# Densities of states near the Fermi level in crystals that contain tin

Calculations with WC, performed in GPAW, provide the densities of states near the Fermi level of 7 crystals that contain tin, which are shown in the table. The atomic positions and cell shapes were optimized in advance with another method, rev-vdW-DF2. Unlike the other columns, the mean atomic mass is not calculated but is fixed by the chemical formula.

| crystal | mean atomic mass (u) | DOS within 0.2 eV of the Fermi level (states/eV per atom) |
|---|---|---|
| CaZnSn2Se4 (P4mm) | 82 | 0.214 |
| Mo3Ge2Sn2C3 (P3m1) | 71 | 0.529 |
| Mo3Sn2Pb2C3 (P3m1) | 98 | 0.501 |
| Ge2SnPbTe5 (P3m1) | 123 | 0.497 |
| Zr2Mo3Sn2C3 (P3m1) | 74 | 0.673 |
| CoAuSn4 (C2/m) | 122 | 0.587 |
| MnSnN2 (P3m1) | 50 | 0.428 |

Sorting the crystals by mean atomic mass reveals no consistent pattern in their density of states near the Fermi level. The values of density of states near the Fermi level span the interval between CaZnSn2Se4, at 0.214 states/eV per atom, and Zr2Mo3Sn2C3, at 0.673 states/eV per atom. Averaged over the 3 crystals that contain molybdenum, the density of states near the Fermi level is 0.568 states/eV per atom. For the remaining crystals the mean is 0.431 states/eV per atom.